## Formation energy, density and volume per atom of crystals that contain hafnium

We calculate the formation energy, density and volume per atom of 10 crystals that contain hafnium with r2SCAN, using VASP, and collect the results in the table below. The mean atomic mass is not a calculated result. It follows from the formula.

<table>
<tr><th>crystal</th><th>structure</th><th>formation energy (eV/atom)</th><th>mean atomic mass (u)</th><th>density (g/cm³)</th><th>volume per atom (Å³)</th></tr>
<tr><td>Hf5N5O2</td><td>C2/m</td><td>-2.44</td><td>83</td><td>11.982</td><td>11.485</td></tr>
<tr><td>HfZnBi</td><td>P4/mmm</td><td>0.06</td><td>151</td><td>11.001</td><td>22.785</td></tr>
<tr><td>Hf3Nb3B4</td><td>Amm2</td><td>-0.62</td><td>86</td><td>10.523</td><td>13.531</td></tr>
<tr><td>HfWO4</td><td>Pmmm</td><td>-2.79</td><td>71</td><td>9.914</td><td>11.902</td></tr>
<tr><td>Hf3SnO8</td><td>P-1</td><td>-3.37</td><td>65</td><td>7.836</td><td>13.812</td></tr>
<tr><td>Ba3HfSn2O9</td><td>P4/mmm</td><td>-2.95</td><td>65</td><td>7.571</td><td>14.212</td></tr>
<tr><td>HfTi4N5</td><td>I4/m</td><td>-1.97</td><td>44</td><td>7.311</td><td>9.994</td></tr>
<tr><td>Hf2TiSiO8</td><td>Pm</td><td>-3.41</td><td>47</td><td>7.224</td><td>10.745</td></tr>
<tr><td>ZrHf3Al12</td><td>Amm2</td><td>-0.46</td><td>59</td><td>5.832</td><td>16.914</td></tr>
<tr><td>HfSi2GeSe8</td><td>P3m1</td><td>-0.11</td><td>78</td><td>2.652</td><td>48.997</td></tr>
</table>

In most cases, a higher mean atomic mass goes together with a higher density. One departure is seen for HfSi2GeSe8, whose mean atomic mass of 78 u is higher than the 44 u of HfTi4N5, while its density of 2.652 g/cm³ is lower than the 7.311 g/cm³ of HfTi4N5. With a volume per atom of 48.997 Å³ against 9.994 Å³, HfSi2GeSe8 spreads its mass over more space than HfTi4N5 does. That is why it is less dense even with the heavier atoms. Hf5N5O2 shows the highest density in the table, at 11.982 g/cm³, while HfSi2GeSe8 has the lowest, at 2.652 g/cm³.